## Table of net spin moment per atom and density of states near the Fermi level for crystals of four elements

I calculated the net spin moment per atom and density of states near the Fermi level of 7 crystals of four elements with optB86b-vdW in VASP, and the table below lists the results. The structures are not relaxed at this level. I took them from a PBE relaxation done beforehand. The mean atomic mass is fixed by the formula, so it is not part of the calculated results.

| crystal | structure | net moment per atom (μB) | DOS within 0.2 eV of the Fermi level (states/eV per atom) | mean atomic mass (u) |
|---|---|---|---|---|
| FeNiPdPt | Pmmm | 1.2 | 0.9 | 104.0 |
| Ba2MnHgS4 | P4/mmm | 0.5 | 0.2 | 82.3 |
| BaSrRu2O6 | P4/mmm | 0.4 | 0.5 | 52.3 |
| Nb4CrCN4 | R3m | 0.2 | 0.4 | 49.2 |
| NbRuPb2O6 | P4/mmm | 0.1 | 0.3 | 70.4 |
| Ca2ZrVS6 | P-3m1 | 0.1 | 0.4 | 41.5 |
| Li2FeOsN6 | R-3 | 0.0 | 0.6 | 34.4 |

On the whole the mean atomic mass goes up with the net spin moment per atom, with some exceptions. Nb4CrCN4 and NbRuPb2O6 do not fit the trend: net spin moment per atom 0.2 μB against 0.1 μB, yet mean atomic mass 49.2 u against 70.4 u, so the mean atomic mass of Nb4CrCN4 is lower. The net spin moment per atom runs from 0.0 μB for Li2FeOsN6 up to 1.2 μB for FeNiPdPt.